Ionisation energy and band gap of films with (001) faces that contain oxygen

Using SIESTA with PBE, the ionisation energy and band gap were calculated for 6 films with (001) faces that contain oxygen. The table shows the results. Structures were not relaxed with the method used here but earlier, with r2SCAN.

| crystal | crystal structure | film | ionisation energy (eV) | band gap (eV) |
|---|---|---|---|---|
| ZrO2(001) | P2_1/c | 10.3 Å | 6.83 | 3.5 |
| MoPbO4(001) | I4_1/a | 12.0 Å | 6.80 | 2.6 |
| HfTiO4(001) | C2/m | 19.6 Å | 6.53 | 3.2 |
| NaBrO3(001) | P2_13 | 13.3 Å | 6.52 | 4.4 |
| ZrHfO4(001) | P-42_1m | 19.3 Å | 5.22 | 3.4 |
| ZrTiO4(001) | P2_1 | 10.3 Å | 4.12 | 2.7 |

ZrO2(001) has the highest ionisation energy in the table, 6.83 eV, and ZrTiO4(001) the lowest, 4.12 eV. In this table, no clear link between the band gap and the ionisation energy can be seen.